The table below lists the ionisation energy, electron affinity and band gap of 10 films that contain silicon. All values were calculated with PBE using CP2K 2026.2.

```
crystal	crystal structure	film	ionisation energy (eV)	electron affinity (eV)	band gap (eV)
MgSiO3(10-11)	R-3	7.9 Å	5.492	2.372	3.1
SiC(110)	zinc blende	4.6 Å, H-capped	5.255	2.314	2.9
SiGeO4(010)	Cmmm	6.1 Å	8.085	5.905	2.2
Si2Ge2AsN3O2(100)	–	10 Å, As at the surface	5.105	3.768	1.3
Si2Sn(100)	C2/m	6.2 Å, H-capped	4.883	3.704	1.2
Si2GeSn(11-20)	P3m1	10.3 Å, H-capped	4.639	3.518	1.1
SiGe2(100)	C2/m	12.0 Å, H-capped	4.418	3.486	0.9
Si3Ge2Sn2C3(11-20)	R3m	3.6 Å	4.941	4.200	0.7
SiGeSn(100)	C2/m	12.4 Å, H-capped	4.463	4.050	0.4
TiSiC2(11-20)	P3m1	4.9 Å	4.173	3.790	0.4
```

If we compare the ionisation energy with the band gap, we see a general tendency for a higher ionisation energy to come with a larger band gap. The tendency is not without exceptions. Compare Si3Ge2Sn2C3(11-20) with Si2GeSn(11-20): the ionisation energy of Si3Ge2Sn2C3(11-20), 4.941 eV, is higher than the 4.639 eV of Si2GeSn(11-20), and yet the band gap of Si3Ge2Sn2C3(11-20), 0.7 eV, is smaller than that of Si2GeSn(11-20), 1.1 eV.

The 3 crystals that contain oxygen have a mean ionisation energy of 6.227 eV, while the others average 4.682 eV. The ionisation energy ranges from 4.173 eV for TiSiC2(11-20) to 8.085 eV for SiGeO4(010).